Computed maximum atomic spin moment, band gap, density of states near the Fermi level and formation energy of crystals that contain oxygen

We calculated the maximum atomic spin moment, band gap, density of states near the Fermi level and formation energy of 8 crystals that contain oxygen. The method was PBE, and the program was GPAW. The results are in the table.

```
crystal    structure  max. spin moment of an atom (μB)  band gap (eV)  DOS within 0.2 eV of the Fermi level (states/eV per atom)  formation energy (eV/atom)
Sr2ZrRuO6       I4/m                             1.412            0.0                                                       0.27                     -2.5481
La2MnCoO6        R-3                             2.838            0.0                                                       0.54                     -2.4207
Na2CuO2         Immm                             0.512            0.0                                                       0.14                     -1.0285
Sr2HfRuO6     P4/mmm                             1.399            0.0                                                       0.24                     -2.5219
Co2TeO          C2/m                             1.856            0.0                                                       0.97                      0.0107
TiNbO4          Cmmm                             0.223            0.0                                                       0.60                     -2.7823
VFeO3            R32                             3.507            0.0                                                       0.91                     -1.7313
AgRuSO           R3m                             0.939            0.0                                                       0.50                     -0.1771
```

Co2TeO had the highest formation energy in the table, 0.0107 eV/atom. TiNbO4 had the lowest, -2.7823 eV/atom. Formation energy and maximum atomic spin moment showed no clear relation in this table.

PBE tends to give band gaps that are smaller than measured.